## Volume per atom and density of crystals of space group P4mm

Here we give the volume per atom and density for 10 crystals of space group P4mm. These are calculated values, obtained with PET-OMat-S in UPET. Mean atomic masses were not computed in this study but derived from the formulas.

\begin{tabular}{lrrr}
\hline
crystal & volume per atom (Å³) & mean atomic mass (u) & density (g/cm³) \\
\hline
Mn3Co3Ni2N2 & 10.7 & 48.70 & 7.52 \\
MnFe6NiPt2 & 12.3 & 83.89 & 11.35 \\
Al3CoNiRh & 12.4 & 50.25 & 6.71 \\
MnFe2Ni5Pd4 & 12.8 & 73.81 & 9.59 \\
Al2NiCu & 13.0 & 44.05 & 5.61 \\
Ba3ZrTi2O9 & 14.0 & 49.53 & 5.89 \\
Al3CuPd3Pt & 14.3 & 82.35 & 9.53 \\
Al2CuAg & 15.3 & 56.34 & 6.10 \\
MgCdGe2O4 & 15.6 & 43.25 & 4.59 \\
BaV2C2 & 18.4 & 52.65 & 4.76 \\
\hline
\end{tabular}

Crystals with a larger volume per atom tend to have a lower density, though not without exceptions. The trend has exceptions. MnFe2Ni5Pd4 has a larger volume per atom than Mn3Co3Ni2N2 (12.8 Å³ against 10.7 Å³), yet its density, 9.59 g/cm³, is higher than that of Mn3Co3Ni2N2, 7.52 g/cm³. The higher density of MnFe2Ni5Pd4 despite its larger volume per atom comes from its heavier atoms. On average they weigh 73.81 u, compared with 48.70 u in Mn3Co3Ni2N2. Calculations of this kind do not show whether all of these crystals can be made, and some of them exist only on paper.